The table below gives effective electron mass, elastic constant C12 and static permittivity for 6 crystals that contain titanium, calculated with PBEsol using VASP 6.6.1.

| crystal | structure | electron mass (mₑ) | C12 (GPa) | static relative permittivity |
|---|---|---|---|---|
| TiRhAs | half-Heusler | 0.6 | 145.3 | 26.2 |
| TiO2 | Fd-3m | 0.9 | 78.1 | 7.1 |
| TiO2 | P6_222 | 1.1 | 61.7 | 8.1 |
| TiZnN2 | P3m1 | 1.5 | 223.0 | 143.2 |
| TiBN2Cl | I-4m2 | 1.5 | 151.8 | 38.6 |
| TiCoAs | half-Heusler | 2.7 | 119.5 | 29.1 |

- The elastic constant C12 ranges from 61.7 GPa for TiO2 (P6_222) to 223.0 GPa for TiZnN2.
- As a rule, the static permittivity is higher where the elastic constant C12 is higher. This is a tendency, not a strict law.
- TiRhAs and TiCoAs are an example where the tendency fails: the elastic constant C12 of TiRhAs is higher (145.3 GPa against 119.5 GPa), and still its static permittivity, 26.2, is lower than the 29.1 found for TiCoAs.